Maximum zone-centre phonon frequency without LO shift, Poisson's ratio and shear modulus of crystals of space group P3m1 that contain selenium

The maximum zone-centre phonon frequency without LO shift, Poisson's ratio and shear modulus given below for 9 crystals of space group P3m1 that contain selenium come from calculations with MACE-MPA-0 in MACE 0.3.16.

```
crystal,"max. phonon at Γ, no LO shift (cm⁻¹)",Poisson's ratio,shear modulus (GPa)
Zn5CdSeS5,313.42,0.313,26.87
MgZnCdSe3,256.49,0.315,26.83
Zn4Te2SeS,276.23,0.315,20.35
Zn3HgSeS3,309.06,0.319,24.65
LiInSe2,378.99,0.320,11.95
CrCoTeSe,178.40,0.344,26.09
Mg3Te2Se,279.96,0.348,13.71
Mg6Te5Se,275.19,0.352,12.70
MgCdHg8Se10,257.13,0.354,12.88
```

- The Poisson's ratio is highest for MgCdHg8Se10 (0.354) and lowest for Zn5CdSeS5 (0.313).
- As a rule, though not in every case, the crystals with a higher Poisson's ratio are those with a lower shear modulus.
- CrCoTeSe and Zn4Te2SeS go against this tendency: with a Poisson's ratio of 0.344, CrCoTeSe exceeds Zn4Te2SeS (0.315) in this respect, yet its shear modulus, 26.09 GPa, is higher than that of Zn4Te2SeS, 20.35 GPa.
- Zn3HgSeS3 and LiInSe2 differ little in Poisson's ratio, at 0.319 and 0.320, but clearly in shear modulus, at 24.65 GPa and 11.95 GPa.